This entry covers 17 crystals of space group P-4m2. Their band gaps come from HSE06 calculations run in the unnamed plane-wave code. All calculations start from structures that had already been relaxed with PBEsol. Unlike the other columns, the mean atomic mass is not computed but simply read off from the formula.

```
crystal     mean atomic mass (u)  band gap (eV)
MnZnTe2                       94          2.475
AlGa2Sb4As                    91          0.000
TlCuSnN2                      83          0.000
Ni2TeSe                       81          0.000
Ni2SbBr                       80          0.987
Hf3WO8                        71          0.000
LaTaO4                        64          3.524
SiGe3                         61          0.911
Hf3GeO8                       61          2.489
Hf3TiO8                       59          3.850
YTaO4                         56          3.989
AlGa2InP4                     51          2.120
ScTaO4                        48          4.160
TaAlO4                        45          4.627
Li2CuAgS2                     42          1.492
NbGaO4                        38          3.743
ZrTiO4                        34          3.966
```

A higher mean atomic mass tends to come with a smaller band gap in this table. MnZnTe2 and Hf3WO8 go against this: MnZnTe2 has a mean atomic mass of 94 u and Hf3WO8 one of 71 u, but the band gap is 2.475 eV for MnZnTe2 and 0.000 eV for Hf3WO8, so that of MnZnTe2 is larger. Likewise, Hf3TiO8 does not follow the pattern relative to Li2CuAgS2. Its mean atomic mass is higher (59 u, compared with 42 u for Li2CuAgS2), and yet its band gap of 3.850 eV is larger than the value of 1.492 eV for Li2CuAgS2. In the series ScTaO4 4.160 eV, YTaO4 3.989 eV, LaTaO4 3.524 eV, only one element changes, moving down its group, and the band gap goes down at every step.